The following table contains volume per atom and formation energy for 17 crystals that contain silicon. The values were calculated with VASP at the PBE level. The column of mean atomic masses is taken from the formulas and does not stem from the calculations.

```
crystal              volume per atom (Å³)  mean atomic mass (u)  formation energy (eV/atom)
V3Os3Si2Ge (Ima2)                    14.1                  94.7                       -0.28
Rb4NiAu6Si2 (R-3m)                   26.1                 126.0                       -0.28
SiGe2Sn (C2/m)                       25.7                  73.0                        0.07
TmFeSi3 (Cmmm)                       16.3                  61.8                       -0.54
Cd2Ni4Si7 (C2/m)                     14.8                  50.5                       -0.24
BaCo2Si2 (P2_1/c)                    18.4                  62.3                       -0.47
Si2Ge4SnPb (I-4)                     26.1                  84.1                        0.11
Si4GeSnC4 (Cm)                       13.3                  35.2                        0.19
Tb2Ni7Si3 (P6/mmm)                   13.9                  67.7                       -0.62
DyYNi4Si4 (P4/mmm)                   14.9                  59.9                       -0.86
DyNi10Si2 (P4/nmm)                   11.9                  62.0                       -0.44
Ti2NiRuSi2 (P2_1/m)                  13.9                  51.9                       -0.81
FeCoSi4 (Cmce)                       12.7                  37.9                       -0.40
CoMoSiGe (Pmm2)                      13.3                  63.9                       -0.10
Nd2SmCoSi2 (Pnma)                    23.5                  92.3                       -0.60
Dy3Fe6Si2 (Im-3m)                    15.5                  79.9                       -0.34
Y3Cr6Si2 (I-42m)                     17.5                  57.7                       -0.02
```

Of all entries, the formation energy is highest for Si4GeSnC4 (0.19 eV/atom) and lowest for DyYNi4Si4 (-0.86 eV/atom). The values in the table give no indication of a clear link between the volume per atom and the formation energy. A close match in the volume per atom is found between Cd2Ni4Si7 and DyYNi4Si4 (14.8 Å³ and 14.9 Å³). Their formation energies, -0.24 eV/atom and -0.86 eV/atom, are clearly apart. The 3 crystals that contain tin have a mean formation energy of 0.12 eV/atom, the others one of -0.43 eV/atom.